We consider 17 crystals of space group R-3m. For each of them, volume per atom and elastic constant C11 were calculated with PET-OMat-S, using UPET.

```
crystal     volume per atom (Å³)  C11 (GPa)
Al8Ge5B                    20.78      83.29
In2AsP                     22.47      96.58
GaFe3Bi                    15.58     151.99
ZrNiSi4                    15.88     193.94
HfNiSi4                    15.68     203.17
Al2Cu3Ir3                  13.87     206.84
Co3Ir2Si10                 13.99     214.17
Ni2PtSi4                   13.89     226.60
MgFeO2                     10.12     237.64
NiMo                       13.46     248.44
Al2Ni3Cu3                  11.80     272.69
MnRu3                      14.03     311.89
Ti2VMn4W                   12.89     326.55
ZrMn2Ru4Mo                 15.03     329.27
Ga4InN5                    10.43     379.87
Ni2PtRu                    12.92     405.64
Zr3HfN4                    12.02     407.78
```

Look at the column for the volume per atom. Its largest entry, 22.47 Å³, is that of In2AsP. Its smallest entry, 10.12 Å³, is that of MgFeO2. The volume per atom and the elastic constant C11 are roughly opposed here. A larger volume per atom generally comes with a lower elastic constant C11. An exception to the trend: ZrMn2Ru4Mo has a larger volume per atom than MgFeO2 (15.03 Å³ against 10.12 Å³), but a higher elastic constant C11 (329.27 GPa against 237.64 GPa). For Al2Ni3Cu3 and Zr3HfN4, the volume per atom is almost the same, at 11.80 Å³ and 12.02 Å³. The elastic constant C11 is clearly different. It is 272.69 GPa for Al2Ni3Cu3 and 407.78 GPa for Zr3HfN4.